# Results for films with (010) faces: density of states near the Fermi level, net spin moment per atom and work function

The table below lists the density of states near the Fermi level, net spin moment per atom and work function of 6 films with (010) faces, all calculated with LDA in VASP 6.6.1. The structures used here were relaxed beforehand with PBEsol.

| crystal | crystal structure | film | DOS within 0.2 eV of the Fermi level (states/eV per atom) | net moment per atom (μB) | work function (eV) |
|---|---|---|---|---|---|
| FeB4(010) | Pnnm | 7.9 Å | 0.4 | 0.034 | 6.012 |
| Ir3Ru3Se2O10(010) | – | 10 Å, Se at the surface | 0.7 | 0.000 | 5.364 |
| FeNiB(010) | Ima2 | 10.0 Å | 0.9 | 0.725 | 4.367 |
| FeCo(010) | Cmmm | 6.0 Å | 1.0 | 2.144 | 5.250 |
| Fe2Co(010) | – | 8 Å, Fe at the surface | 1.1 | 2.238 | 5.207 |
| FeCoRu(010) | – | 8 Å, Ru at the surface | 1.5 | 1.300 | 5.390 |

Crystals with a higher density of states near the Fermi level tend to have a larger net spin moment per atom as well, though not in every case. The trend does not hold for Ir3Ru3Se2O10(010) and FeB4(010). Ir3Ru3Se2O10(010) has a higher density of states near the Fermi level than FeB4(010) (0.7 states/eV per atom and 0.4 states/eV per atom). Its net spin moment per atom of 0.000 μB is still smaller than the 0.034 μB of FeB4(010). The mean net spin moment per atom is 1.894 μB for the 3 crystals that contain cobalt and 0.253 μB for all the others. Among the crystals in the table, Fe2Co(010) has the largest net spin moment per atom at 2.238 μB, and Ir3Ru3Se2O10(010) has the smallest at 0.000 μB.